## Mean nearest-neighbour distance and density for a set of crystals that contain antimony

For 12 crystals that contain antimony, the mean nearest-neighbour distance and density were calculated with PBEsol. The calculations were run in VASP, and the results are collected in the table below. Mean atomic masses are taken from the formula of each crystal.

```
crystal          structure  mean nearest-neighbour distance (Å)  density (g/cm³)  mean atomic mass (u)
TmNiSb        half-Heusler                                 2.71              9.5                   116
Ga4BiSb3              Pmm2                                 2.66              6.0                   107
Ga3In2BSb6            Pmm2                                 2.56              5.8                    98
Cs2InSbBr6           Fm-3m                                 3.07              4.3                    98
InAlSb2             Pmn2_1                                 2.70              5.0                    96
Ga3BiSbP                Cm                                 2.47              6.0                    95
Ga4SbAs3             P-43m                                 2.49              5.4                    78
Ga2SbP                  Cm                                 2.44              5.0                    73
LiSbTeO                R3m                                 2.56              5.9                    68
Al3BSbAs3             Ima2                                 2.29              4.2                    55
Al2B4Sb2As3P            Cm                                 2.17              4.6                    50
Mg3Sb           Cu3Au type                                 3.16              3.6                    49
```

The density ranges from 3.6 g/cm³ for Mg3Sb to 9.5 g/cm³ for TmNiSb. Where the density is higher, the mean atomic mass is mostly higher too.

The tendency does not hold for LiSbTeO and Cs2InSbBr6. Of the two, LiSbTeO has the higher density, at 5.9 g/cm³ compared with 4.3 g/cm³. Its mean atomic mass, however, is lower: 68 u compared with 98 u. The density of Cs2InSbBr6 is lower than that of LiSbTeO despite its heavier atoms. The explanation lies in the volume per atom. For Cs2InSbBr6 it is 38.07 Å³, and for LiSbTeO it is 19.04 Å³. Density is the mean atomic mass divided by this volume, so the larger volume of Cs2InSbBr6 accounts for the difference. With densities of 6.0 g/cm³ and 5.9 g/cm³, Ga3BiSbP and LiSbTeO are close in density. In mean atomic mass they are far apart, at 95 u and 68 u.

Calculations of this kind do not show whether all of these crystals can be made. Some of them exist only on paper.